# Table of maximum atomic spin moment, mean nearest-neighbour distance and formation energy for crystals that contain iron

Data: maximum atomic spin moment, mean nearest-neighbour distance and formation energy of 13 crystals that contain iron, each value calculated in VASP with r2SCAN.

| crystal | structure | max. spin moment of an atom (μB) | mean nearest-neighbour distance (Å) | formation energy (eV/atom) |
|---|---|---|---|---|
| La2AlFeO6 | Fm-3m | 4.11 | 2.0541 | −3.2074 |
| MgZnFe2F10 | C2 | 4.29 | 1.9159 | −2.8119 |
| NaHf2FeO6 | Amm2 | 4.03 | 2.0112 | −2.7798 |
| FePO4 | P3_121 | 4.11 | 1.5866 | −2.1376 |
| NaFeSb2O6 | R3 | 4.08 | 1.9990 | −1.6038 |
| NaFeAs2O6 | R3 | 4.08 | 1.8524 | −1.4816 |
| NaFeBi2O6 | R3 | 4.07 | 2.0934 | −1.3805 |
| FeB | Cmcm | 2.03 | 1.9626 | −0.2641 |
| FeCoRuGe | F-43m | 3.12 | 2.5346 | −0.2143 |
| FePd | P4/mmm | 3.23 | 2.6770 | −0.1224 |
| MnFe2Pt | P-6m2 | 3.61 | 2.6585 | −0.0426 |
| NaFe4Sb12 | Im-3 | 1.12 | 2.6153 | −0.0138 |
| Fe2NiCu4Pt | Amm2 | 3.21 | 2.5147 | −0.0053 |

Highest value of formation energy: Fe2NiCu4Pt, −0.0053 eV/atom. Lowest value: La2AlFeO6, −3.2074 eV/atom. In most cases, a crystal whose formation energy is higher has a smaller maximum atomic spin moment. An exception: MnFe2Pt, with a higher formation energy than FeB (−0.0426 eV/atom against −0.2641 eV/atom), has a maximum atomic spin moment of 3.61 μB, which is larger than the 2.03 μB of FeB. The values NaFeAs2O6 −1.4816 eV/atom, NaFeSb2O6 −1.6038 eV/atom, NaFeBi2O6 −1.3805 eV/atom show no steady trend in the formation energy down the group. For the 6 crystals that contain oxygen, the formation energy averages −2.0984 eV/atom, compared with −0.4963 eV/atom for all others.